Computed heat capacity at 300 K, longitudinal speed of sound and density for a set of crystals of space group P6_3/mmc

Using UPET at the PET-OMAD-S level, we calculated the heat capacity at 300 K, longitudinal speed of sound and density of 20 crystals of space group P6_3/mmc. The results are tabulated below.

```
crystal  isobaric heat capacity at 300 K (J/(K·mol of atoms))  longitudinal speed of sound (km/s)  density (g/cm³)
TiBeSi                                                     19                                7.81             3.83
ZrBeSi                                                     19                                7.60             4.99
GaInO3                                                     20                                6.48             6.67
OsB2                                                       16                                6.37            13.12
HfBeSi                                                     19                                5.98             8.62
InCuO2                                                     20                                5.22             6.39
HfAlPd2                                                    24                                4.65            10.50
Pd                                                         24                                4.46            12.13
Na3As                                                      25                                4.14             2.40
SrMg2                                                      25                                4.08             2.48
Ag                                                         25                                4.00            10.78
BaLiSb                                                     24                                3.60             4.79
BaAuAs                                                     25                                3.40             8.49
SrAuSb                                                     25                                3.38             8.26
K3As                                                       26                                3.18             2.19
Au                                                         26                                3.14            19.30
BaLiBi                                                     24                                3.00             6.06
K3Sb                                                       26                                2.97             2.38
KHgAs                                                      25                                2.97             5.93
RbAuTe                                                     25                                2.74             6.87
```

As a rule, though not in every case, the heat capacity at 300 K is lower where the longitudinal speed of sound is higher. Compare Na3As with BaLiBi: the former has the higher longitudinal speed of sound, at 4.14 km/s against 3.00 km/s, but its heat capacity at 300 K of 25 J/(K·mol of atoms) is higher than the 24 J/(K·mol of atoms) of BaLiBi. Averaged over the 3 crystals that contain beryllium, the longitudinal speed of sound is 7.13 km/s. The remaining crystals average 3.99 km/s. Of the crystals listed, TiBeSi has the highest longitudinal speed of sound (7.81 km/s) and RbAuTe the lowest (2.74 km/s). In the series TiBeSi 7.81 km/s, ZrBeSi 7.60 km/s, HfBeSi 5.98 km/s, where only one element changes down a group, the longitudinal speed of sound falls at every step.